### Computed shear modulus and transverse speed of sound for crystals of space group Pm that contain phosphorus

Calculated with PET-OMat-S in UPET, the shear modulus and transverse speed of sound of 10 crystals of space group Pm that contain phosphorus are summarized in the following table.

| crystal | shear modulus (GPa) | transverse speed of sound (km/s) |
|---|---|---|
| Si5GeP2N6 | 70 | 4.70 |
| Al3GaP2N2 | 66 | 4.49 |
| Li6VPO8 | 40 | 3.98 |
| AlGaPN | 57 | 3.88 |
| TaNb3P3N | 117 | 3.85 |
| Al5Ga2InAs6P2 | 39 | 3.13 |
| AlGa5Sb3As2P | 34 | 2.63 |
| AlGaIn8As8P2 | 29 | 2.39 |
| Al3In5Sb6P2 | 24 | 2.22 |
| Al3In5Sb6AsP | 23 | 2.17 |

There is a clear tendency for the shear modulus to be higher in crystals whose transverse speed of sound is higher. One departure from this trend involves Al3GaP2N2 and TaNb3P3N: although the transverse speed of sound of Al3GaP2N2 is higher (4.49 km/s versus 3.85 km/s), its shear modulus, 66 GPa, is lower than that of TaNb3P3N, 117 GPa. Of all entries, Si5GeP2N6 has the highest transverse speed of sound (4.70 km/s) and Al3In5Sb6AsP the lowest (2.17 km/s).